Data brief on crystals that contain oxygen: effective electron mass and volume per atom

I ran PBE+U calculations in VASP on 9 crystals that contain oxygen, and the table below collects their effective electron mass and volume per atom. I took the mean atomic mass from the formula, not from the calculations.

\begin{tabular}{lrrr}
\hline
crystal & mean atomic mass (u) & electron mass (mₑ) & volume per atom (Å³) \\
\hline
GeC2O6 (C222) & 21 & 0.737 & 10.9 \\
TiSiO4 (Pmn2\_1) & 23 & 1.192 & 9.5 \\
MgZnO2 (P-6m2) & 30 & 0.260 & 11.2 \\
BaZrAl2O6 (R32) & 38 & 0.969 & 11.1 \\
ZrTiGe2O6 (Fm-3m) & 38 & 0.286 & 13.0 \\
Sr2TiSnO6 (Fm-3m) & 44 & 0.490 & 13.2 \\
ZrTiSn2O6 (Fm-3m) & 47 & 0.252 & 13.5 \\
ZrTiPb2O6 (Fm-3m) & 65 & 0.276 & 13.6 \\
HfTiPb2O6 (Fm-3m) & 74 & 0.275 & 13.5 \\
\hline
\end{tabular}

As a rule, the effective electron mass is smaller where the volume per atom is larger, with some exceptions. Compare Sr2TiSnO6 with MgZnO2: Sr2TiSnO6 has the larger volume per atom (13.2 Å³ versus 11.2 Å³), but an effective electron mass (0.490 mₑ) that is larger than that of MgZnO2 (0.260 mₑ).